Data on crystals of space group C2 that contain sulfur: band gap and lattice parameter c

For each of 7 crystals of space group C2 that contain sulfur, the table gives the band gap and lattice parameter c as calculated with PBEsol in SIESTA.

```
crystal	band gap (eV)	c (Å)
PtSn3Se2S6	0.77	7.393
TiSn3Se2S6	0.00	7.356
VSn3Se2S6	0.00	7.339
Cd4Hg2Te4SeS	0.15	6.361
In2Ag2Te3S	0.18	6.248
Zn4Hg2Te4SeS	0.33	6.088
CoCu2SnS4	0.00	5.296
```

No clear pattern links the band gap to the lattice parameter c in these data. At 7.393 Å, the lattice parameter c of PtSn3Se2S6 is the largest in the table. The lattice parameter c of CoCu2SnS4, at 5.296 Å, is the smallest.